**Calculated maximum atomic spin moments of crystals of three elements**

For 12 crystals of three elements we calculated the maximum atomic spin moments with PBE, using Quantum ESPRESSO 7.5. The results are collected in the table below. The mean atomic mass given in the table is derived from the composition alone and is not a result of the calculations.

| crystal | structure | max. spin moment of an atom (μB) | mean atomic mass (u) |
|---|---|---|---|
| FePt2Re | Pmmm | 2.779 | 158.1 |
| HfTaFe4 | P6_3mc | 1.763 | 97.1 |
| ZnCr2Te4 | spinel | 3.005 | 97.1 |
| Fe2NiIr | P4/mmm | 3.126 | 90.7 |
| CdNiSe2 | R3m | 0.676 | 82.3 |
| Mn2TeS | R3m | 4.171 | 67.4 |
| MnFeCo6 | Fm-3m | 2.728 | 58.0 |
| Ta2NiO6 | P4_2/mnm | 1.570 | 57.4 |
| Ti6CoCu | P-6m2 | 0.136 | 51.2 |
| MnGeS2 | C2/m | 4.152 | 47.9 |
| Na2MnCl4 | Pbam | 4.365 | 34.7 |
| LiV2O4 | P2/m | 1.208 | 24.7 |

For the crystals in the table, the mean atomic mass and the maximum atomic spin moment appear to be unrelated. Of the crystals in the table, 4 contain manganese. Their mean maximum atomic spin moment is 3.854 μB, whereas the remaining crystals average 1.783 μB. The largest maximum atomic spin moment in the table is that of Na2MnCl4 (4.365 μB), and the smallest is that of Ti6CoCu (0.136 μB).